Mean nearest-neighbour distance, minimum direct gap, layer spacing and energy above the bulk for a set of sheets that contain tellurium

LDA calculations in VASP give the mean nearest-neighbour distance, minimum direct gap, layer spacing and energy above the bulk of the 14 sheets that contain tellurium listed here.

<table>
<tr><th>crystal</th><th>form</th><th>mean nearest-neighbour distance (Å)</th><th>minimum direct gap (eV)</th><th>layer spacing (Å)</th><th>energy above the bulk (J/m²)</th></tr>
<tr><td>CdPbTe2</td><td>3 layers</td><td>2.8394</td><td>0.787</td><td>8.1528</td><td>0.246</td></tr>
<tr><td>Ga2TeSe</td><td>2 layers</td><td>2.4738</td><td>0.876</td><td>8.0368</td><td>0.172</td></tr>
<tr><td>Sb2Te3</td><td>3 layers</td><td>3.0121</td><td>0.226</td><td>9.8785</td><td>0.334</td></tr>
<tr><td>Bi2Te2S</td><td>3 layers</td><td>2.9845</td><td>0.376</td><td>9.7175</td><td>0.266</td></tr>
<tr><td>Sb2TeSeS</td><td>3 layers</td><td>2.8075</td><td>0.188</td><td>9.2780</td><td>0.286</td></tr>
<tr><td>GaIn3Te2Se2</td><td>2 layers</td><td>2.6137</td><td>0.889</td><td>8.5143</td><td>0.146</td></tr>
<tr><td>PbBi2Te4</td><td>2 layers</td><td>3.0977</td><td>0.491</td><td>13.7291</td><td>0.305</td></tr>
<tr><td>WTeSe</td><td>2 layers</td><td>2.5838</td><td>0.908</td><td>6.7292</td><td>0.251</td></tr>
<tr><td>ZnPbTe2</td><td>3 layers</td><td>2.7150</td><td>1.066</td><td>8.2568</td><td>0.194</td></tr>
<tr><td>Bi2Te3</td><td>3 layers</td><td>3.0713</td><td>0.389</td><td>10.2998</td><td>0.284</td></tr>
<tr><td>In2TeSe</td><td>2 layers</td><td>2.7096</td><td>0.827</td><td>8.6958</td><td>0.167</td></tr>
<tr><td>InTe</td><td>2 layers</td><td>2.7778</td><td>1.090</td><td>8.6522</td><td>0.168</td></tr>
<tr><td>BiSbTe2Se</td><td>3 layers</td><td>2.9943</td><td>0.253</td><td>9.7630</td><td>0.297</td></tr>
<tr><td>GaTe</td><td>3 layers</td><td>2.5222</td><td>1.060</td><td>8.2329</td><td>0.168</td></tr>
</table>

Crystals with a larger minimum direct gap mostly have a lower energy above the bulk. One exception is ZnPbTe2. Its minimum direct gap is larger than that of In2TeSe, 1.066 eV against 0.827 eV, but its energy above the bulk is higher, 0.194 J/m² against 0.167 J/m². For the 3 crystals that contain antimony, the mean minimum direct gap is 0.222 eV. For the rest it is 0.796 eV.